Calculated elastic constant C13, formation energy, elastic constant C44 and bulk modulus of crystals that contain gold

The elastic constant C13, formation energy, elastic constant C44 and bulk modulus of 8 crystals that contain gold were calculated with WC in SIESTA 5.4.2 and are tabulated below.

```json
[
  {"crystal": "Y2AuO4", "structure": "I4/mmm", "C13 (GPa)": 42.8, "formation energy (eV/atom)": -2.61, "C44 (GPa)": 1, "bulk modulus (GPa)": 150.42},
  {"crystal": "NaAuCl2", "structure": "P4/mmm", "C13 (GPa)": 36.2, "formation energy (eV/atom)": -1.01, "C44 (GPa)": 4, "bulk modulus (GPa)": 50.52},
  {"crystal": "Cs2AuBiBr6", "structure": "P4/mmm", "C13 (GPa)": 12.4, "formation energy (eV/atom)": -1.24, "C44 (GPa)": 5, "bulk modulus (GPa)": 26.59},
  {"crystal": "CuAuI2", "structure": "P3m1", "C13 (GPa)": 35.1, "formation energy (eV/atom)": -0.05, "C44 (GPa)": 8, "bulk modulus (GPa)": 40.44},
  {"crystal": "BaAu2O2", "structure": "I4_1/amd", "C13 (GPa)": 71.5, "formation energy (eV/atom)": -1.19, "C44 (GPa)": 10, "bulk modulus (GPa)": 75.40},
  {"crystal": "BaAu2Se2", "structure": "I4/mmm", "C13 (GPa)": 56.3, "formation energy (eV/atom)": -0.74, "C44 (GPa)": 13, "bulk modulus (GPa)": 67.70},
  {"crystal": "AuSn", "structure": "NiAs type", "C13 (GPa)": 65.8, "formation energy (eV/atom)": -0.13, "C44 (GPa)": 30, "bulk modulus (GPa)": 85.95},
  {"crystal": "Zn3Au", "structure": "P-6m2", "C13 (GPa)": 86.1, "formation energy (eV/atom)": -0.08, "C44 (GPa)": 53, "bulk modulus (GPa)": 125.00}
]
```

The highest elastic constant C44, 53 GPa, belongs to Zn3Au, the lowest, 1 GPa, to Y2AuO4. The elastic constant C44 broadly follows the elastic constant C13: crystals whose elastic constant C13 is higher mostly have a higher elastic constant C44. Although the elastic constant C13 of Y2AuO4 is higher than that of Cs2AuBiBr6 (42.8 GPa against 12.4 GPa), its elastic constant C44 is lower (1 GPa against 5 GPa).